Calculated values of the mean nearest-neighbour distance, basal-plane Drude plasma energy, c-axis product of resistivity and mean free path and Fermi velocity for 6 crystals of space group P3m1 are summarized below. The calculations used PBEsol as implemented in VASP 6.6.1.

```
crystal	mean nearest-neighbour distance (Å)	basal-plane Drude plasma energy (eV)	c-axis product of resistivity and mean free path (×10⁻¹⁶ Ω m²)	mean Fermi velocity (×10⁵ m/s)
NbAlCN	1.99	3.352	16.918	2.322
CuAg2Ru	2.65	6.384	12.400	4.036
CoNiPd	2.47	6.763	8.964	3.045
NiWMo	2.63	6.859	17.011	3.471
NiPdPt	2.57	7.077	6.231	3.046
In2CuAg	2.73	8.243	10.352	9.145
```

Every crystal takes the same position whether the table is ordered by Fermi velocity or by mean nearest-neighbour distance. The mean nearest-neighbour distance ranges from 1.99 Å for NbAlCN to 2.73 Å for In2CuAg.